The effective electron masses of crystals of space group Pmm2 that contain oxygen, as calculated

For 6 crystals of space group Pmm2 that contain oxygen, I calculated the effective electron masses with LDA in VASP, and the results are in the table below. The crystal structures were relaxed with PBEsol before these calculations. As for the mean atomic mass, that is taken from the formula rather than calculated.

| crystal | mean atomic mass (u) | electron mass (mₑ) |
|---|---|---|
| Ba2HfTiO6 | 59.70 | 1.611 |
| Sr2TiSnO6 | 43.78 | 1.159 |
| Ca2LaNbO6 | 40.80 | 0.632 |
| Mg2ZrTiO6 | 28.37 | 0.494 |
| Mg2ZrSiO6 | 26.39 | 0.414 |
| Mg2ZrGeO6 | 30.85 | 0.395 |

Ba2HfTiO6 has the largest effective electron mass in the table, at 1.611 mₑ, and Mg2ZrGeO6 the smallest, at 0.395 mₑ. On the whole, the effective electron mass rises with the mean atomic mass in this table. Mg2ZrGeO6 doesn't follow this. Its mean atomic mass is higher than that of Mg2ZrTiO6 (30.85 u against 28.37 u), yet its effective electron mass, 0.395 mₑ, is smaller than the 0.494 mₑ of Mg2ZrTiO6.